Calculated Debye temperature, shear modulus, volume per atom and elastic constant C11 of crystals of space group Pa-3

For 13 crystals of space group Pa-3, Debye temperature, shear modulus, volume per atom and elastic constant C11 were computed at the r2SCAN level using the unnamed plane-wave code and are summarized in the table.

| crystal | elastic Debye temperature (K) | shear modulus (GPa) | volume per atom (Å³) | C11 (GPa) |
|---|---|---|---|---|
| GeO2 | 813 | 170.96 | 8.62 | 504.36 |
| RuO2 | 722 | 165.37 | 9.44 | 509.02 |
| IrO2 | 545 | 156.88 | 9.69 | 504.69 |
| HfO2 | 491 | 112.59 | 11.45 | 423.55 |
| FeS2 | 741 | 144.65 | 13.15 | 406.75 |
| RuS2 | 620 | 132.11 | 14.89 | 430.72 |
| OsS2 | 536 | 151.65 | 14.94 | 491.58 |
| NiAs2 | 422 | 74.76 | 15.85 | 279.40 |
| PtAs2 | 385 | 99.18 | 18.08 | 332.03 |
| PtSe2 | 247 | 39.45 | 19.74 | 176.45 |
| PdSe2 | 182 | 15.34 | 20.21 | 100.01 |
| RuTe2 | 363 | 85.33 | 22.28 | 264.48 |
| PdTe2 | 200 | 24.62 | 24.74 | 106.03 |

The volume per atom ranges from 8.62 Å³ for GeO2 to 24.74 Å³ for PdTe2. In most cases the volume per atom is smaller where the elastic constant C11 is higher. For OsS2 and HfO2 the trend does not hold: OsS2 has the higher elastic constant C11 (491.58 GPa, 423.55 GPa for HfO2), and its volume per atom of 14.94 Å³ is larger than the 11.45 Å³ of HfO2. The volume per atom averages 9.80 Å³ over the 4 entries that contain oxygen and 18.21 Å³ over all other entries.